The table below lists the minimum direct gaps of 11 crystals that contain silicon, as calculated with r2SCAN in the unnamed code. The geometries were not optimized anew: they had been relaxed beforehand with PBEsol. The mean atomic mass is given for reference. It is determined by the formula rather than by the calculations.

```
crystal,minimum direct gap (eV),mean atomic mass (u)
Si3CO8 (C2),6.628,18.7
HfSi2O6 (C222),5.762,36.7
YScSi2O7 (C2),5.556,27.5
Sc2GaInSiO8 (Cm),3.817,33.1
HfSiGe2O8 (Cmm2),2.999,40.0
ZrSiC2 (P6_3mc),0.933,35.8
Si2Ge (Imma),0.706,42.9
SiGe7 (Cm),0.562,67.1
Si12Ge3Sn (Cm),0.545,42.1
FeSi (P2_13),0.356,42.0
Si4Ge7Sn (Cm),0.267,61.6
```

Of the crystals in the table, Si3CO8 has the largest minimum direct gap, at 6.628 eV, and Si4Ge7Sn the smallest, at 0.267 eV. A larger minimum direct gap is generally accompanied by a lower mean atomic mass in this table.

Consider, as a counterexample, HfSi2O6 and Sc2GaInSiO8. The minimum direct gap is 5.762 eV for HfSi2O6 and 3.817 eV for Sc2GaInSiO8, whereas the mean atomic mass is 36.7 u and 33.1 u, so the mean atomic mass of HfSi2O6 is higher despite its larger minimum direct gap. The 5 crystals that contain oxygen have a mean minimum direct gap of 4.952 eV, the others one of 0.561 eV.